A table of band gaps for crystals of space group Pmmn

Here we look at 13 crystals of space group Pmmn. Their band gaps, as listed below, are results of calculations with HSE06@PBE, performed in GPAW. All structures had been relaxed beforehand, using PBEsol. The mean atomic mass given in the table is not a result of the calculations. It follows directly from the chemical formula.

| crystal | mean atomic mass (u) | band gap (eV) |
|---|---|---|
| ZnPbS2 | 84.2 | 0.98 |
| SnPbOF2 | 76.0 | 2.92 |
| CaZnO2 | 34.4 | 4.20 |
| CaZnS2 | 42.4 | 3.31 |
| K3AuGe4 | 75.6 | 1.12 |
| Nb2O5 | 38.0 | 4.08 |
| ZrHfSe4 | 97.6 | 1.09 |
| MgPbS2 | 73.9 | 1.67 |
| Rb3AuGe4 | 93.0 | 1.27 |
| CdPbS2 | 95.9 | 1.27 |
| Cs3AuGe4 | 110.8 | 1.31 |
| Hf2SiSnO8 | 52.6 | 4.63 |
| Ta2Se5 | 108.1 | 1.37 |

Among these crystals, the band gap is largest for Hf2SiSnO8 and smallest for ZnPbS2, with values of 4.63 eV and 0.98 eV respectively. In most cases, a crystal whose band gap is larger has a mean atomic mass that is lower.

Not every crystal fits this picture. For Cs3AuGe4 the band gap is 1.31 eV, which is larger than the 0.98 eV of ZnPbS2, but for ZnPbS2 the mean atomic mass is 84.2 u, and that of Cs3AuGe4, 110.8 u, is higher. If we separate the 4 crystals that contain oxygen from the rest, we find an average band gap of 3.96 eV for this group and 1.49 eV for the remaining crystals. The series K3AuGe4 1.12 eV, Rb3AuGe4 1.27 eV, Cs3AuGe4 1.31 eV is instructive. Only one element changes, moving down a group of the periodic table, and the band gap rises at every step.